**Point defects in crystals that contain aluminium and their maximum shift of a host atom and maximum atomic spin moment**

Calculations with r2SCAN in GPAW gave the maximum shift of a host atom and maximum atomic spin moment of 9 point defects in crystals that contain aluminium. The table shows the results.

| crystal | crystal structure | defect | max. shift of a host atom (Å) | max. spin moment of an atom (μB) |
|---|---|---|---|---|
| Al3Ga3SbAs5 | Cm | Sb-on-Al antisite (site 2 of 3), cell of 24 atoms | 0.9 | 0.00 |
| GaAlAs2 | R3m | As-on-Ga antisite (site 2 of 2), cell of 32 atoms | 0.2 | 0.00 |
| Al6As5P | Pm | As-on-Al antisite (site 5 of 6), cell of 24 atoms | 0.1 | 0.00 |
| Al3As2P | I-4m2 | P vacancy, cell of 29 atoms | 0.2 | 0.05 |
| Al2GaBAs4 | Pm | As vacancy (site 4 of 4), cell of 31 atoms | 0.6 | 0.07 |
| Al4As3P | Pmm2 | P vacancy, cell of 31 atoms | 0.3 | 0.10 |
| AlAs | wurtzite | Al-on-As antisite, cell of 36 atoms | 0.1 | 0.20 |
| AlP | wurtzite | Al-on-P antisite, cell of 36 atoms | 0.2 | 0.21 |
| NaAlI4 | Pnma | I vacancy (site 1 of 3), cell of 23 atoms | 0.2 | 0.22 |

Knowing the maximum atomic spin moment of a crystal here says little about its maximum shift of a host atom.